Reading a table of densities of states near the Fermi level for crystals of three elements

We calculated the densities of states near the Fermi level of 12 crystals of three elements with LDA, running the calculations in VASP. The table gathers the results. The geometry of each crystal comes from an earlier relaxation with PBE+D3(BJ), a separate method. The mean atomic mass was not calculated in the usual sense. You can get it from the formula alone.

| crystal | mean atomic mass (u) | DOS within 0.2 eV of the Fermi level (states/eV per atom) |
|---|---|---|
| VPtTe4 (P2/m) | 126.07 | 0.66 |
| FeB3N4 (P-6m2) | 18.04 | 0.18 |
| NbMoS4 (P-6m2) | 52.85 | 0.43 |
| LaSbTe4 (P-6m2) | 128.51 | 0.62 |
| YSbTe4 (P-6m2) | 120.18 | 0.60 |
| ReWSe4 (P-6m2) | 114.32 | 0.56 |
| TiSnS4 (P2/m) | 49.14 | 0.19 |
| Ti3Te2O4 (P-3m1) | 51.42 | 0.55 |
| VSnS4 (P2/m) | 49.65 | 0.51 |
| HfNbS4 (P2/m) | 66.61 | 0.39 |
| VBiSe4 (Cm) | 95.97 | 0.57 |
| CuSnO2 (P4/nmm) | 53.56 | 0.39 |

As a rough rule, crystals with a higher density of states near the Fermi level also tend to have a higher mean atomic mass. Ti3Te2O4 and HfNbS4 run against this tendency. Ti3Te2O4 has the higher density of states near the Fermi level of the two (0.55 states/eV per atom and 0.39 states/eV per atom), while its mean atomic mass is lower (51.42 u and 66.61 u).